### Calculated mean nearest-neighbour distance and density for crystals of space group I4/mmm

We start from a table of 7 crystals of space group I4/mmm. The columns give the mean nearest-neighbour distance and density, which were obtained from SCAN calculations run in GPAW 26.7.0. Note the difference in kind here: the mean atomic mass comes from the formula alone, not from the calculations.

```
crystal    mean nearest-neighbour distance (Å)  mean atomic mass (u)  density (g/cm³)
CaC2                                      1.69                    21             2.24
Al2Ru                                     2.58                    52             6.29
MgSn2SeS2                                 2.67                    67             4.72
Ga                                        2.89                    70             6.65
MgPb2SeS2                                 2.71                    97             6.52
AgTe2Se                                   2.88                   111             7.25
In                                        3.28                   115             7.41
```

The density ranges from 2.24 g/cm³ for CaC2 up to 7.41 g/cm³ for In. There is a clear tendency here: where the mean nearest-neighbour distance is larger, the density is usually higher too. A departure from this is found for MgSn2SeS2 and Al2Ru. Although the mean nearest-neighbour distance of MgSn2SeS2 is larger (2.67 Å versus 2.58 Å), its density is lower (4.72 g/cm³ versus 6.29 g/cm³).